## Calculated Young's modulus and maximum zone-centre phonon frequency without LO shift of crystals that contain arsenic

For 11 crystals that contain arsenic, the Young's modulus and maximum zone-centre phonon frequency without LO shift were calculated with SevenNet-0, using SevenNet 0.13.0. The results are given in the following table.

| crystal | structure | Young's modulus (GPa) | max. phonon at Γ, no LO shift (cm⁻¹) |
|---|---|---|---|
| Ca2Al3As3 | P4mm | 20 | 265.45 |
| Ga3InSb2As2 | Cmm2 | 45 | 195.47 |
| GaInAsN | I2_12_12_1 | 50 | 391.01 |
| Ga3In3SbAs5 | Pm | 50 | 211.55 |
| AlTlAsP | P3m1 | 52 | 402.13 |
| AlGaSbAs | P3m1 | 56 | 276.04 |
| LuMn2AlAs | I4mm | 68 | 358.75 |
| Al4SbAs2P | R3m | 70 | 416.43 |
| Al2GaBAs4 | P3m1 | 77 | 538.75 |
| Al2Ga4AsN5 | P3m1 | 113 | 723.35 |
| ZrHfAsC | P4/mmm | 211 | 294.32 |

The Young's modulus was highest for ZrHfAsC, at 211 GPa, and lowest for Ca2Al3As3, at 20 GPa. In most cases, a higher maximum zone-centre phonon frequency without LO shift was accompanied by a higher Young's modulus. A comparison of AlTlAsP and ZrHfAsC gave a contrary result: AlTlAsP had a higher maximum zone-centre phonon frequency without LO shift (402.13 cm⁻¹, against 294.32 cm⁻¹ for ZrHfAsC), but its Young's modulus was lower (52 GPa, against 211 GPa). The tendency was also broken by GaInAsN, whose maximum zone-centre phonon frequency without LO shift of 391.01 cm⁻¹ was higher than the 276.04 cm⁻¹ of AlGaSbAs, even though its Young's modulus was lower, at 50 GPa compared with 56 GPa for AlGaSbAs.